Below are 7 crystals of space group P2/m with their formation energy, mean nearest-neighbour distance and density. All values are calculated, with r2SCAN in VASP.

| crystal | formation energy (eV/atom) | mean nearest-neighbour distance (Å) | density (g/cm³) |
|---|---|---|---|
| ZrHf2C3 | -1.140 | 2.32 | 10.6 |
| Sn2Pb2P2BrCl | -0.427 | 2.92 | 6.2 |
| TiTa7 | 0.025 | 2.85 | 15.2 |
| YSc2Al3N6 | -1.531 | 2.05 | 4.3 |
| Y2Sc2AlInP6 | -1.145 | 2.70 | 4.1 |
| Ta3NbC2 | -0.699 | 2.19 | 13.1 |
| CuAu3Sn4 | -0.097 | 2.74 | 10.7 |

In most pairs of crystals, the one with the higher formation energy also has the larger mean nearest-neighbour distance. One deviation concerns Ta3NbC2 and Y2Sc2AlInP6: with -0.699 eV/atom against -1.145 eV/atom, Ta3NbC2 has the higher formation energy, yet its mean nearest-neighbour distance, 2.19 Å, is smaller than the 2.70 Å of Y2Sc2AlInP6. In this table the largest mean nearest-neighbour distance belongs to Sn2Pb2P2BrCl, with 2.92 Å, and the smallest mean nearest-neighbour distance to YSc2Al3N6, with 2.05 Å.

Not all of the crystals here are known to be makeable, and calculations of this kind do not decide it. Some exist only on paper.